The table below gives the mean nearest-neighbour distance and formation energy of 14 crystals that contain chromium, calculated with PBE in CP2K.

```
crystal	mean nearest-neighbour distance (Å)	formation energy (eV/atom)
Cr3Ge (Cu3Au type)	2.5896	0.22
CrP2O6 (P-31m)	1.7759	-1.72
Cr2GaC (P6_3/mmc)	2.1395	-0.12
CrRe2O9 (P4/mmm)	1.8409	-1.61
CrMoO6 (P4/mmm)	1.8497	-1.46
Sr2CrAuO4 (P4/mmm)	2.2427	-1.78
CrWMoO9 (P2/m)	1.8612	-1.71
Cr3MoN2 (Imm2)	1.9673	-0.31
CrMo3N2 (C2/m)	2.0433	-0.28
TiCrCoNiSb2 (R3m)	2.5049	-0.25
K3CrAgSeO8 (P3m1)	1.9573	-1.42
NaCrP2S7 (C2)	2.1740	-0.54
CrSb2 (Pnn2)	2.7462	0.03
K3Cr2AgO8 (P-3m1)	1.9495	-1.79
```

At 2.7462 Å, the mean nearest-neighbour distance of CrSb2 is the largest in the table. The mean nearest-neighbour distance of CrP2O6, at 1.7759 Å, is the smallest. The formation energies and mean nearest-neighbour distances broadly rise together: crystals with a higher formation energy mostly show a larger mean nearest-neighbour distance. One departure from the tendency involves K3CrAgSeO8 and Sr2CrAuO4. Although K3CrAgSeO8 has the higher formation energy of the two, at -1.42 eV/atom against -1.78 eV/atom, its mean nearest-neighbour distance of 1.9573 Å is smaller than the 2.2427 Å of Sr2CrAuO4.